# Density and volume per atom of crystals of three elements

The table lists 15 crystals of three elements with their density and volume per atom. All values come from r2SCAN calculations run in the unnamed code.

```
crystal    structure  density (g/cm³)  volume per atom (Å³)
Ta3AlC2     P6_3/mmc            12.45                13.205
TaMnZn          Ama2            12.12                13.760
CoIrGe2         P2_1            11.92                13.810
TaMoC2          Pmm2            11.45                10.907
AlGaRu2       P4/mmm             9.28                13.366
LaGa3Pd2      P6/mmm             8.47                18.329
HfWO5             Pm             7.74                13.558
YAgSn         P6_3mc             7.34                23.793
Cu2AuCl3       P-3m1             6.66                17.883
Ni8Si7Ge          Cm             6.35                12.071
Ge9Sn4Pb3       P3m1             6.23                29.136
Ge3SnC4         R-3m             5.94                13.438
Ti6NbN7         R-3m             5.87                 9.659
HfSi7C8          R3m             4.45                10.994
Si3SnO8           C2             3.02                15.150
```

Put the density next to the volume per atom. No clear pattern shows up in this set. We can write density as mass per atom over volume per atom. In u and Å³, that ratio needs a factor of 1.6605. Then it comes out in g/cm³.

Group the crystals. The 4 that contain tin have a mean volume per atom of 20.379 Å³. The remaining ones have a mean of 13.413 Å³. The density of Ni8Si7Ge is 6.35 g/cm³. That of Ge9Sn4Pb3 is 6.23 g/cm³, nearly the same. But their volume per atom values, 12.071 Å³ and 29.136 Å³, are clearly apart. In the table, Ge9Sn4Pb3 has the largest volume per atom. That value is 29.136 Å³. At the other end sits Ti6NbN7, with 9.659 Å³.